## Calculated band gaps of crystals that contain fluorine

The band gaps of 6 crystals that contain fluorine were obtained from LDA calculations run in FLEUR MaX-R8.1, and the results are tabulated here. Before these calculations, all structures had been relaxed with PBE+D3(BJ). Unlike the other columns, the mean atomic mass followed directly from the chemical formula.

```
crystal     structure  mean atomic mass (u)  band gap (eV)
NbF5             I4/m                    31            4.4
CdF2           rutile                    50            2.6
VSbAs2F2        P-6m2                    60            0.0
Rb4SrSe2F2     P4/mmm                    69            1.0
LuAgPF            R3m                    83            0.3
InBiNF           P3m1                    89            0.0
```

In most cases, a larger band gap went with a lower mean atomic mass. LuAgPF and VSbAs2F2 went against this. With a band gap of 0.3 eV, LuAgPF exceeded VSbAs2F2, at 0.0 eV, yet the mean atomic mass of LuAgPF was 83 u and thus higher than the 60 u of VSbAs2F2.

Band gaps calculated with LDA are usually smaller than measured ones.